**Crystals of space group I2_12_12_1 and their minimum direct gaps**

This section reports the minimum direct gaps of 8 crystals of space group I2_12_12_1. The values were computed at the HSE06@PBE level using GPAW 26.7.0. The geometries used here come from an earlier relaxation with PBE. The mean atomic mass is determined by the formula and does not depend on the calculations.

```
crystal   mean atomic mass (u)  minimum direct gap (eV)
MgZnGeO4                    32                     4.25
SiSeS                       46                     3.51
ZrSeS                       67                     3.00
GeSeS                       61                     2.85
SnSeS                       77                     2.42
LiInTeSe                    82                     2.10
InAgSeS                     83                     1.05
ZnSnAsP                     72                     0.84
```

The minimum direct gap ranges from 0.84 eV for ZnSnAsP to 4.25 eV for MgZnGeO4. In general, the minimum direct gap falls as the mean atomic mass rises, though not in every case. The tendency does not hold for LiInTeSe and ZnSnAsP. Of the two, LiInTeSe has the higher mean atomic mass, at 82 u compared with 72 u. Its minimum direct gap, however, is larger: 2.10 eV compared with 0.84 eV. The series SiSeS 3.51 eV, GeSeS 2.85 eV, SnSeS 2.42 eV shows the minimum direct gap decreasing steadily as one element moves down its group.

The calculations leave open whether all of these crystals can be made. Some exist only on paper.